This table lists 11 point defects in crystals that contain zinc with their distance to the site's neighbours and change in volume per atom. All values were calculated with MACE-MPA-0+D3(BJ) in MACE 0.3.16.

\begin{tabular}{lrrrr}
\hline
crystal & crystal structure & defect & mean distance to neighbours (Å) & change in volume (\%) \\
\hline
MgZn5O6 & R3 & 16.7\% Cl & 2.3937 & 9.189 \\
ZnS & P6\_3mc & 25\% In & 2.6218 & 8.679 \\
Zn2GaCuS4 & I-42m & 25\% Br & 2.6785 & 6.673 \\
Zn3P2 & P4\_2/nmc & Se-doped, cell of 40 atoms & 2.4640 & 1.404 \\
Mg7ZnO8 & P2/m & 14.3\% Li & 2.1719 & 1.049 \\
Zn3CdSeS3 & Cm & 8.33\% P & 2.3565 & 0.616 \\
Zn2TeSe & Pm & I-doped, cell of 24 atoms & 2.8220 & 0.558 \\
Zn4HgTe5 & R3m & 25\% Al & 2.6671 & 0.503 \\
ZnCd2SeS2 & Imm2 & 25\% In & 2.5219 & 0.302 \\
ZnCdSeS & P3m1 & Cl-doped, cell of 32 atoms & 2.6526 & 0.083 \\
ZnSiO3 & R3m & 4.76\% N & 1.7691 & -0.235 \\
\hline
\end{tabular}

At the top end of the change in volume per atom range stands MgZn5O6 with 16.7% Cl with 9.189 %. The bottom end is ZnSiO3 with 4.76% N with -0.235 %. As far as this table goes, change in volume per atom does not follow distance to the site's neighbours in any clear way. With distance to the site's neighbours values of 2.3937 Å and 2.3565 Å, MgZn5O6 with 16.7% Cl and Zn3CdSeS3 with 8.33% P are almost alike in this respect. Their change in volume per atom, however, differs clearly, at 9.189 % and 0.616 %.